# Crystals of four elements: minimum direct gaps

Calculated values of minimum direct gaps for 18 crystals of four elements follow. Method: LDA. Program: Elk. Structures had been relaxed with PBE before these calculations. Mean atomic masses follow from the formulas, not from the calculations.

| crystal | structure | mean atomic mass (u) | minimum direct gap (eV) |
|---|---|---|---|
| Ga2InAsP2 | I-4m2 | 65 | 0.310 |
| GeSnTeS | Cm | 88 | 0.438 |
| GaCdS2Cl | P2/m | 56 | 0.535 |
| MgCd2Te2S | Imm2 | 89 | 0.650 |
| AlInAsP | Pmm2 | 62 | 0.691 |
| GaHgS2Cl | P2/m | 74 | 0.709 |
| LiSbTeSe | P3m1 | 84 | 0.907 |
| AlGaInP3 | Cm | 51 | 1.274 |
| LuYGaN3 | Imm2 | 63 | 1.363 |
| SrSc2HfO6 | P4/mmm | 45 | 1.640 |
| La2YScO6 | P-3m1 | 51 | 2.023 |
| SrCaNCl | R3m | 44 | 2.033 |
| Ba2NbBiO6 | Fm-3m | 67 | 2.228 |
| Ba2ScNbO6 | Fm-3m | 51 | 2.643 |
| Ba2TiSnO6 | Fm-3m | 54 | 2.689 |
| RbNaHI | P4mm | 59 | 3.277 |
| NaLiBrCl | R3m | 36 | 4.136 |
| Li6BrClO2 | P4/mmm | 19 | 4.410 |

Of these crystals, Li6BrClO2 has the largest minimum direct gap, at 4.410 eV, and Ga2InAsP2 the smallest minimum direct gap, at 0.310 eV. Crystals with a larger minimum direct gap mostly have a lower mean atomic mass.

RbNaHI is an exception: its minimum direct gap is larger than that of SrSc2HfO6 (3.277 eV against 1.640 eV), yet its mean atomic mass is higher (59 u against 45 u). Ba2NbBiO6 is also an exception: its minimum direct gap is larger than that of GaCdS2Cl (2.228 eV against 0.535 eV), yet its mean atomic mass, 67 u, is higher than the 56 u of GaCdS2Cl. The minimum direct gap averages 3.151 eV among the 3 crystals that contain lithium and 1.500 eV among the others.